The table below lists the density, formation energy, shear modulus and lattice parameter a of 11 crystals of the Cu3Au type, all calculated with PBEsol in VASP.

\begin{tabular}{lrrrr}
\hline
crystal & density (g/cm³) & formation energy (eV/atom) & shear modulus (GPa) & a (Å) \\
\hline
Mn3Fe & 8.974 & -0.0025 & 159.4 & 3.4434 \\
Ni3Ru & 10.325 & 0.1525 & 109.2 & 3.5456 \\
Cu3Rh & 10.155 & 0.0560 & 49.8 & 3.6342 \\
Fe3Sn & 9.071 & 0.0658 & 69.5 & 3.7420 \\
TiPd3 & 10.551 & -0.6726 & 100.3 & 3.8659 \\
HfZn3 & 9.913 & -0.2017 & 49.1 & 3.9739 \\
ZnAg3 & 10.100 & -0.0351 & 33.9 & 3.9991 \\
LuAl3 & 5.885 & -0.4355 & 69.8 & 4.1643 \\
Ag3Sn & 10.111 & -0.0268 & 26.5 & 4.1724 \\
TaHg3 & 16.732 & 0.3033 & 48.0 & 4.2668 \\
Sc3Zn & 4.081 & -0.1094 & 37.7 & 4.3353 \\
\hline
\end{tabular}

The highest shear modulus in the table belongs to Mn3Fe, at 159.4 GPa, and the lowest to Ag3Sn, at 26.5 GPa. There is a tendency, rather than a strict rule, for a larger lattice parameter a to accompany a lower shear modulus.

One case running against this is TiPd3, whose lattice parameter a (3.8659 Å) exceeds that of Cu3Rh (3.6342 Å) while its shear modulus (100.3 GPa) is higher than that of Cu3Rh (49.8 GPa). The 3 crystals that contain zinc have a mean shear modulus of 40.2 GPa, the others a mean of 79.1 GPa.